Calculations with LAK in VASP provide the density and mean nearest-neighbour distance of the 12 crystals of space group P-3m1 compiled below. The mean atomic mass follows from the formula alone and was not calculated.

| crystal | density (g/cm³) | mean nearest-neighbour distance (Å) | mean atomic mass (u) |
|---|---|---|---|
| Mg3As2 | 3.459 | 2.673 | 45 |
| Li2MnN2 | 3.818 | 1.960 | 19 |
| Rb2PtGe2 | 3.898 | 2.793 | 102 |
| SiGe2 | 4.204 | 2.426 | 58 |
| Cs2MgCdBr6 | 4.280 | 2.939 | 88 |
| ScAl2GaO6 | 4.346 | 1.910 | 26 |
| TiMoN2 | 7.050 | 2.153 | 43 |
| Ti3Fe6Sn2C | 7.894 | 2.368 | 61 |
| VMo3N4 | 8.223 | 2.151 | 49 |
| Ga3Pt2 | 11.791 | 2.546 | 120 |
| HfW2C3 | 14.545 | 2.214 | 97 |
| TiTaW2 | 14.553 | 2.737 | 149 |

The smallest mean nearest-neighbour distance in the table is that of ScAl2GaO6 (1.910 Å), and the largest mean nearest-neighbour distance is that of Cs2MgCdBr6 (2.939 Å). For the majority of entries, a larger mean nearest-neighbour distance is accompanied by a higher mean atomic mass. Mg3As2 and HfW2C3 run counter to this trend. The mean nearest-neighbour distance is 2.673 Å for Mg3As2 and 2.214 Å for HfW2C3, whereas the mean atomic mass is 45 u and 97 u, so that the mean atomic mass of Mg3As2 is lower despite its larger mean nearest-neighbour distance. A similar departure occurs for Cs2MgCdBr6 and Ga3Pt2. Although Cs2MgCdBr6 has the larger mean nearest-neighbour distance (2.939 Å, compared with 2.546 Å for Ga3Pt2), the mean atomic mass of Cs2MgCdBr6 is lower, at 88 u against 120 u.